# Density of states near the Fermi level and outward shift of the neighbours of point defects in crystals that contain sulfur

This table holds calculated density of states near the Fermi level and outward shift of the neighbours of 7 point defects in crystals that contain sulfur. Method: PBEsol, program: Quantum ESPRESSO 7.5.

| crystal | crystal structure | defect | DOS within 0.4 eV of the Fermi level (states/eV per atom) | mean outward shift of neighbours (Å) |
|---|---|---|---|---|
| CdCu3S4 | P3m1 | S vacancy (site 4 of 4), cell of 31 atoms | 0.56 | 0.58 |
| NbS2 | – | S vacancy, sheet, cell of 35 atoms | 0.54 | 0.23 |
| TaS2 | – | S-on-Ta antisite, sheet, cell of 36 atoms | 0.49 | 0.10 |
| Hf9W4S | P6_3/mmc | Hf-on-W antisite (next to 6 Hf and 6 W), cell of 28 atoms | 0.83 | 0.04 |
| NbRe3Te4S4 | R3m | Te vacancy (next to 3 Re), cell of 23 atoms | 0.45 | 0.01 |
| Zr2CS | P6_3/mmc | S vacancy, cell of 31 atoms | 0.27 | 0.01 |
| NbPS | Immm | Nb vacancy, cell of 29 atoms | 0.31 | -0.02 |

Where the density of states near the Fermi level is higher, the outward shift of the neighbours is usually larger too. The trend fails for the Hf-on-W antisite in Hf9W4S against the S vacancy in NbS2. Density of states near the Fermi level: 0.83 states/eV per atom and 0.54 states/eV per atom. Outward shift of the neighbours: 0.04 Å and 0.23 Å. So the Hf-on-W antisite in Hf9W4S has the higher density of states near the Fermi level, yet its outward shift of the neighbours is smaller. The Hf-on-W antisite in Hf9W4S has the highest density of states near the Fermi level in the table, 0.83 states/eV per atom, and the S vacancy in Zr2CS the lowest, 0.27 states/eV per atom.